The table lists lattice parameter a and density for 11 crystals of the NiAs type, calculated with HSE06 in the unnamed plane-wave code. Unlike the other columns, the mean atomic mass is fixed by the formula alone.

```
crystal  a (Å)  mean atomic mass (u)  density (g/cm³)
TiS       3.21                    40            4.605
BeSe      3.50                    44            5.004
SrO       3.54                    52            5.104
MgTe      4.20                    76            4.835
TaN       2.94                    97           15.424
AuSi      3.88                   113           10.454
CdTe      4.31                   120            7.024
AuSn      4.36                   158           11.390
IrPb      4.09                   200           16.045
PtPb      4.30                   201           15.169
AuBi      4.59                   203           13.192
```

No crystal in the table exceeds AuBi in lattice parameter a (4.59 Å), and none falls below TaN (2.94 Å). A higher mean atomic mass generally goes with a larger lattice parameter a here, though not in every case. An exception: TaN has a higher mean atomic mass than BeSe (97 u against 44 u), yet its lattice parameter a is smaller (2.94 Å against 3.50 Å). If the table is split, the 3 crystals that contain gold come to a mean lattice parameter a of 4.28 Å, the rest to 3.76 Å.